In the table below are the elastic constant C33 and transverse speed of sound of 15 crystals of two elements. These values were not taken from elsewhere but calculated by us with rigid-ion Morse in LAMMPS.

```
crystal          C33 (GPa)  transverse speed of sound (km/s)
SiO2 (P3_121)        106.3                             3.943
MgO (wurtzite)       109.0                             3.178
BaO (NiAs type)      129.8                             2.096
ZnO (wurtzite)       178.0                             2.597
SrO (NiAs type)      182.0                             2.756
GeO2 (R32)           190.9                             2.369
Sc2O3 (R-3)          218.5                             4.899
ZnO (P6_3mc)         227.2                             2.584
ZnO (P4_2/mnm)       236.0                             2.285
NiO (R-3m)           349.0                             4.145
SnO2 (P4_2/mnm)      421.6                             4.091
TiO2 (rutile)        456.6                             5.583
TiO2 (P4_2/mnm)      456.6                             5.583
GeO2 (P4_2/mnm)      576.7                             5.164
GeO2 (rutile)        576.8                             5.164
```

Taking the mean transverse speed of sound separately, we obtain 2.489 km/s for the 3 crystals that contain zinc and 4.081 km/s for all others. On the whole, crystals with a higher elastic constant C33 also tend to have a higher transverse speed of sound, although the trend is not without exceptions.

This tendency does not hold everywhere. ZnO (P4_2/mnm) has a higher elastic constant C33 than SiO2 (236.0 GPa against 106.3 GPa), yet its transverse speed of sound of 2.285 km/s is lower than the 3.943 km/s of SiO2. GeO2 (R32) and MgO form a further exception: GeO2 (R32) has the higher elastic constant C33 of the two (190.9 GPa against 109.0 GPa), yet its transverse speed of sound of 2.369 km/s is lower than the 3.178 km/s of MgO.